## Table: Poisson's ratio and density of crystals of space group P3m1

The table below lists 10 crystals of space group P3m1 with their Poisson's ratio and density. All values were calculated with GFN1-xTB in tblite 0.8.0.

\begin{tabular}{lrr}
\hline
crystal & Poisson's ratio & density (g/cm³) \\
\hline
AlGa5As5P & 0.2706 & 4.62 \\
Al6SbP5 & 0.3657 & 2.76 \\
AlIn2AsP2 & 0.3451 & 4.39 \\
Ga6SbAs2P3 & 0.3005 & 4.51 \\
Si5Ge4Sn3 & 0.3065 & 4.30 \\
Si2Ge3C & 0.3699 & 3.98 \\
W2Mo2TeSe7 & 0.2377 & 8.87 \\
Ga3As2P & 0.2782 & 4.60 \\
Al2Ga4As3P3 & 0.2723 & 3.98 \\
Al2InP3 & 0.3047 & 3.13 \\
\hline
\end{tabular}

Crystals with a higher density mostly have a lower Poisson's ratio. An exception: AlIn2AsP2 has a density of 4.39 g/cm³ and Al2Ga4As3P3 one of 3.98 g/cm³, so the density of AlIn2AsP2 is higher. Even so, the Poisson's ratio of AlIn2AsP2 (0.3451) is higher than that of Al2Ga4As3P3 (0.2723).

Bear in mind that some of these crystals exist only on paper, and calculations like these don't show which ones can be made.